For each of 7 crystals of space group Pm-3m that contain carbon, the table gives the density, minimum optical phonon frequency and lattice parameter a as calculated with PBEsol in SIESTA 5.4.2.

\begin{tabular}{lrrr}
\hline
crystal & density (g/cm³) & min. optical phonon at Γ (cm⁻¹) & a (Å) \\
\hline
Re3SnC & 16.234 & -120 & 4.131 \\
Lu3TlC & 11.742 & 79 & 4.715 \\
Lu3AlC & 9.107 & 82 & 4.685 \\
Lu3InC & 10.299 & 85 & 4.719 \\
Ta3VC4 & 12.659 & 151 & 4.383 \\
HfV3C4 & 8.054 & 176 & 4.277 \\
TaV3C4 & 8.341 & 191 & 4.236 \\
\hline
\end{tabular}

- The minimum optical phonon frequency of TaV3C4 is the highest in the table, at 191 cm⁻¹, and that of Re3SnC the lowest, at -120 cm⁻¹.
- Where the density is higher, the minimum optical phonon frequency is mostly lower.
- Compare Ta3VC4 with Lu3AlC: the density is 12.659 g/cm³ against 9.107 g/cm³, so higher for Ta3VC4, while the minimum optical phonon frequency of Ta3VC4 is higher, 151 cm⁻¹ against 82 cm⁻¹.
- Of the entries, 3 contain vanadium. Their mean minimum optical phonon frequency is 173 cm⁻¹, compared with 32 cm⁻¹ for the others.

Phonon frequencies listed as negative are imaginary. Where they occur, the structure is not stable in this form.